### Calculated band gap and density of crystals that contain chlorine

We calculated the band gap and density of 8 crystals that contain chlorine with PBE, running the unnamed code, and the values are set out in the table below.

| crystal | band gap (eV) | density (g/cm³) |
|---|---|---|
| EuCl3 (P6/mmm) | 0.0 | 4.00 |
| SnCl3 (Cu3Au type) | 0.0 | 3.97 |
| Hf4Cl3 (Amm2) | 0.0 | 9.12 |
| RuH2Cl (P4/nmm) | 0.0 | 3.19 |
| KNaHCl (P4/nmm) | 2.0 | 1.67 |
| Mg2NCl (R-3m) | 2.2 | 2.84 |
| CsGaCl2 (P-3m1) | 3.0 | 3.19 |
| SrCl2 (I4mm) | 5.2 | 3.02 |

In most cases, a crystal with a higher density than another had a smaller band gap. This did not hold for CsGaCl2 and KNaHCl. The density of CsGaCl2 was higher (3.19 g/cm³ against 1.67 g/cm³), while its band gap was larger (3.0 eV against 2.0 eV). Band gaps calculated with PBE are usually smaller than measured ones. The volumes from PBE were expected to be slightly larger than measured, and the densities correspondingly slightly smaller.